Below you will find 13 crystals of space group P4/mmm. Their band gaps were computed with HSE06@PBE in GPAW. The crystal structures had been relaxed with PBEsol before these calculations. We list the mean atomic mass for reference. It is obtained from the formula alone.

```
crystal    band gap (eV)  mean atomic mass (u)
Cs2LiBiI6            0.9                 124.3
YTaGe2O6             2.0                  51.1
TaAlGe2O6            2.4                  44.9
Sr2TeSe              2.6                  95.5
Ba2TaAlO6            2.8                  57.9
NbInPb2O6            2.8                  71.8
Ba2SO                2.9                  80.7
Ba2TaGaO6            3.1                  62.1
NaLiTa2O6            4.1                  48.8
CsN3                 4.9                  43.7
Ca2ZrHfO6            5.4                  44.6
Na2BrCl              5.8                  40.3
KLiF2                7.8                  21.0
```

If you compare pairs of crystals, the one with the larger band gap mostly has the lower mean atomic mass. The tendency does not hold for Ba2SO and YTaGe2O6. The band gap of Ba2SO is 2.9 eV and that of YTaGe2O6 is 2.0 eV, but the mean atomic mass of Ba2SO (80.7 u) is higher than that of YTaGe2O6 (51.1 u). A further counterexample: Ba2TaGaO6 has a larger band gap than TaAlGe2O6 (3.1 eV and 2.4 eV), yet the mean atomic mass of Ba2TaGaO6 is higher, at 62.1 u against 44.9 u for TaAlGe2O6. Among these crystals, KLiF2 has the largest band gap (7.8 eV) and Cs2LiBiI6 the smallest (0.9 eV).